### Volume per atom and maximum zone-centre phonon frequency without LO shift for crystals with the half-Heusler structure that contain germanium, as calculated

We list below the volume per atom and maximum zone-centre phonon frequency without LO shift of 11 crystals with the half-Heusler structure that contain germanium. None of these numbers is measured: all come from PET-OMAD-S calculations run in UPET.

```
crystal,volume per atom (Å³),"max. phonon at Γ, no LO shift (cm⁻¹)"
LiAlGe,17.61,332.1
LiGaGe,17.45,312.4
TiNiGe,14.59,286.1
AlCuGe,16.46,268.1
TiPdGe,16.96,246.7
TiPtGe,17.27,244.9
AlAgGe,19.01,227.6
ZrPdGe,18.83,213.4
MgCdGe,21.66,205.0
HfPtGe,18.96,180.8
ZnInGe,22.11,134.0
```

- The volume per atom ranges from 14.59 Å³ for TiNiGe up to 22.11 Å³ for ZnInGe.
- If we compare two crystals, the one with the higher maximum zone-centre phonon frequency without LO shift will in most cases have the smaller volume per atom.
- LiAlGe and AlCuGe go against this. Although LiAlGe has the higher maximum zone-centre phonon frequency without LO shift of the two (332.1 cm⁻¹ and 268.1 cm⁻¹), its volume per atom of 17.61 Å³ is larger than the 16.46 Å³ of AlCuGe.
- The mean volume per atom is 16.27 Å³ for the 3 crystals that contain titanium and 19.01 Å³ for all the others.
- Consider the series TiNiGe 14.59 Å³, TiPdGe 16.96 Å³, TiPtGe 17.27 Å³. Here one element is replaced by the next one down its group, and each time the volume per atom increases.